Using MACE with MACE-MPA-0, the mean nearest-neighbour distance and bulk modulus were calculated for 14 crystals that contain zinc, and the table below presents them side by side.

| crystal | structure | mean nearest-neighbour distance (Å) | bulk modulus (GPa) |
|---|---|---|---|
| ZnBe2CdO4 | Pm | 1.768 | 141.3 |
| MgZn6CdO8 | Imm2 | 1.987 | 104.8 |
| Zn2CuO3 | I-4m2 | 1.994 | 119.8 |
| Mg2Zn9SnO12 | P31m | 2.012 | 112.8 |
| MgHf4ZnO10 | Amm2 | 2.031 | 133.7 |
| Mg2ZnHgO4 | I4mm | 2.078 | 121.7 |
| ZnCd3O4 | P-43m | 2.093 | 98.7 |
| Zn2SeO | P3m1 | 2.154 | 70.9 |
| Zn3Be3TeSe3S2 | P31m | 2.267 | 66.3 |
| Zn2SeS | P3m1 | 2.395 | 62.7 |
| Ca2Zn5Ni5 | P-3m1 | 2.564 | 84.2 |
| Mg6ZnCdS8 | P-1 | 2.604 | 70.8 |
| Zn2CrTe3 | Imm2 | 2.692 | 40.2 |
| MgZn5Te6 | Cm | 2.695 | 44.4 |

The bulk modulus ranges from 40.2 GPa for Zn2CrTe3 up to 141.3 GPa for ZnBe2CdO4, so these two crystals mark the lowest and the highest bulk modulus in the table. The table suggests that the mean nearest-neighbour distance runs against the bulk modulus, so that a higher bulk modulus generally goes along with a smaller mean nearest-neighbour distance. Compare MgHf4ZnO10 with MgZn6CdO8: MgHf4ZnO10 has the higher bulk modulus, 133.7 GPa against 104.8 GPa, while its mean nearest-neighbour distance of 2.031 Å is larger than the 1.987 Å of MgZn6CdO8.